# Mean nearest-neighbour distance, formation energy and lattice parameter b of crystals of space group Immm that contain carbon: calculated values

Below, 16 crystals of space group Immm that contain carbon are listed together with their mean nearest-neighbour distance, formation energy and lattice parameter b, which were obtained from r2SCAN calculations in the unnamed code.

```
crystal   mean nearest-neighbour distance (Å)  formation energy (eV/atom)  b (Å)
Ga3RuC4                                 1.815                        0.74  4.108
Hf3CN2                                  2.270                       -1.70  4.556
HfTi2C3                                 2.191                       -1.03  4.453
Zr3CN2                                  2.304                       -1.70  4.620
V3CN2                                   2.025                       -0.98  4.093
Ti2TaC3                                 2.177                       -1.01  4.376
TaNb2C3                                 2.228                       -0.71  4.474
Ta6NbC7                                 2.226                       -0.74  4.469
Ta3W2C5                                 2.201                       -0.35  4.419
Ta6VC7                                  2.199                       -0.71  4.435
Li3RuC4                                 1.754                        0.07  4.414
Ta2NbC3                                 2.226                       -0.73  4.470
HfTa2C3                                 2.245                       -0.90  4.516
HfTa6C7                                 2.233                       -0.81  4.488
Ti3CN2                                  2.121                       -1.68  4.255
Hf2Ta3C5                                2.244                       -0.93  4.528
```

Where the lattice parameter b is larger, the mean nearest-neighbour distance is mostly larger too. An exception is found in HfTi2C3 and Ta3W2C5: the lattice parameter b of HfTi2C3 is larger (4.453 Å against 4.419 Å), yet its mean nearest-neighbour distance is smaller (2.191 Å against 2.201 Å). Li3RuC4 and V3CN2 also depart from the tendency. Although a larger lattice parameter b is obtained for Li3RuC4 (4.414 Å, compared with 4.093 Å for V3CN2), its mean nearest-neighbour distance of 1.754 Å is smaller than the 2.025 Å found for V3CN2. The mean nearest-neighbour distance does not change in one direction along the series Ti3CN2 2.121 Å, Zr3CN2 2.304 Å, Hf3CN2 2.270 Å, in which a single element is replaced by the next one down its group.